## Density and elastic constant C13 of crystals of space group P-6m2

Calculations with PBEsol in the unnamed code give the density and elastic constant C13 of the 18 crystals of space group P-6m2 listed in the table below.

```
crystal    density (g/cm³)  C13 (GPa)
Mg2BrCl3              2.45       12.2
Y2Sc2Si3              3.40       43.7
YAlN2                 4.32       84.6
K2ZnHgAs2             4.90        9.2
Ti4InGeC2             6.04       76.3
Cr3Ge2                7.42      107.7
TiMo3N4               8.37      206.3
HfNb5N6               9.51      170.2
HfNb2VN4              9.62      174.0
CoCu2Ag               9.66       98.7
Zr2Ta2VN5            10.30      122.1
HfCrN2               10.82      158.1
Al3Ru3W2             10.93      170.0
ZrTaN2               11.30      173.1
HfNb2WN4             11.91      191.8
TiW2CN2              12.71      147.5
W2SiC                13.64      206.8
Ta3WN4               15.52      199.8
```

On the whole, the elastic constant C13 is higher where the density is higher. This is a tendency, not a strict law. One departure from the rule is found in TiW2CN2, whose density of 12.71 g/cm³ is higher than the 8.37 g/cm³ of TiMo3N4, while its elastic constant C13 of 147.5 GPa is lower than the 206.3 GPa of TiMo3N4. Averaged over the 5 crystals that contain tungsten, the elastic constant C13 comes to 183.2 GPa, compared with 110.5 GPa for the rest. The elastic constant C13 spans a range from 9.2 GPa for K2ZnHgAs2 up to 206.8 GPa for W2SiC.